Calculated work function and surface energy for films with (111) faces

For each of 17 films with (111) faces, the table gives the work function and surface energy as calculated with PBEsol in GPAW.

| crystal | crystal structure | film | work function (eV) | surface energy (J/m²) |
|---|---|---|---|---|
| Au3Pt(111) | Cu3Au type | 9.3 Å | 5.476 | 1.2 |
| Rh(111) | fcc | 15.3 Å | 5.262 | 2.4 |
| NiCu2(111) | fluorite | 9.3 Å | 5.211 | 1.3 |
| AgW3(111) | Cu3Au type | 9.2 Å | 5.193 | 2.7 |
| Cu3Pd(111) | Cu3Au type | 8.4 Å | 4.955 | 1.6 |
| Au(111) | bcc | 3.7 Å | 4.611 | 1.8 |
| Ru3Sb(111) | Cu3Au type | 9.0 Å | 4.566 | 1.4 |
| NiSi2(111) | fluorite | 12.4 Å | 4.556 | 1.2 |
| LuPd3(111) | Cu3Au type | 4.6 Å | 4.440 | 1.6 |
| HfAl3(111) | Cu3Au type | 21.1 Å | 4.430 | 1.1 |
| ScAl3(111) | Cu3Au type | 14.1 Å | 4.359 | 1.4 |
| Al2Pt(111) | antifluorite | 13.6 Å | 4.200 | 1.3 |
| LuGa3(111) | Cu3Au type | 7.2 Å | 4.179 | 1.2 |
| Mg3Bi(111) | Cu3Au type | 7.9 Å | 3.690 | 0.5 |
| Mg3Sn(111) | Cu3Au type | 12.8 Å | 3.652 | 0.6 |
| CaCd3(111) | Cu3Au type | 13.2 Å | 3.417 | 0.6 |
| K(111) | bcc | 9.0 Å | 2.167 | 0.1 |

Where the surface energy is higher, the work function is mostly larger too. Compare LuPd3(111) with Au3Pt(111): the surface energy is 1.6 J/m² against 1.2 J/m², so higher for LuPd3(111), while the work function of LuPd3(111) is smaller, 4.440 eV against 5.476 eV. Of all the entries, Au3Pt(111) has the largest work function, at 5.476 eV. The smallest work function, 2.167 eV, is found for K(111).